The densities of states near the Fermi level given here for 8 crystals that contain titanium are results of LDA calculations carried out with SIESTA. The crystal structures were relaxed with PBEsol before these calculations. Values of the mean atomic mass derive from the formula rather than from the calculations.

| crystal | structure | DOS within 0.2 eV of the Fermi level (states/eV per atom) | mean atomic mass (u) |
|---|---|---|---|
| HfTiMoC | P6_3mc | 1.132 | 84 |
| TiCo3Rh3Mo | P-4m2 | 0.835 | 79 |
| TiCo3Ru3Mo | P-4m2 | 1.045 | 78 |
| TiPtSi2 | Pmn2_1 | 0.432 | 75 |
| HfTi3Si4 | Pmmm | 0.535 | 54 |
| Ti3Co3Si2Ge | P-6 | 0.789 | 50 |
| ZrTi2N3 | I4/mmm | 0.369 | 38 |
| Ti2NbCN2 | I4mm | 0.311 | 38 |

The highest density of states near the Fermi level in the table is found for HfTiMoC (1.132 states/eV per atom), the lowest for Ti2NbCN2 (0.311 states/eV per atom). A tendency is seen for the density of states near the Fermi level to be higher in crystals whose mean atomic mass is higher. This does not hold for TiPtSi2 and Ti3Co3Si2Ge. The mean atomic mass of TiPtSi2 is higher, 75 u against 50 u, while its density of states near the Fermi level is lower, 0.432 states/eV per atom against 0.789 states/eV per atom. Crystals that contain molybdenum, 3 in number, have a mean density of states near the Fermi level of 1.004 states/eV per atom. For the others the mean is 0.487 states/eV per atom.